**Calculated band gap and mean nearest-neighbour distance for crystals that contain zirconium**

The table lists band gap and mean nearest-neighbour distance for 10 crystals that contain zirconium. All values were calculated with SCAN+rVV10 in VASP.

| crystal | band gap (eV) | mean nearest-neighbour distance (Å) |
|---|---|---|
| ZrSi3Ge3C (P3m1) | 0.0 | 2.2255 |
| ZrHfS4 (P2/m) | 1.2 | 2.5357 |
| ZrO2 (P4_2/mnm) | 4.1 | 2.0981 |
| ZrTiS6 (Pm) | 0.9 | 2.2895 |
| Zr3NbC4 (Cmmm) | 0.0 | 2.2972 |
| ZrTiO4 (Pmma) | 2.5 | 1.9835 |
| Zr2Ni (I4/mcm) | 0.0 | 2.6919 |
| ZrTiN2O (I4mm) | 1.4 | 1.9297 |
| ZrTiO4 (I-4m2) | 2.6 | 1.9807 |
| ZrO2 (P4_2/nmc) | 4.6 | 2.0759 |

Zr2Ni has the largest mean nearest-neighbour distance, at 2.6919 Å. ZrTiN2O has the smallest, at 1.9297 Å. There is a tendency here. A larger mean nearest-neighbour distance mostly means a smaller band gap. The tendency does not hold for ZrHfS4 and ZrSi3Ge3C. The mean nearest-neighbour distance is 2.5357 Å for ZrHfS4 and 2.2255 Å for ZrSi3Ge3C. The band gap is 1.2 eV for ZrHfS4 and 0.0 eV for ZrSi3Ge3C, so larger for ZrHfS4.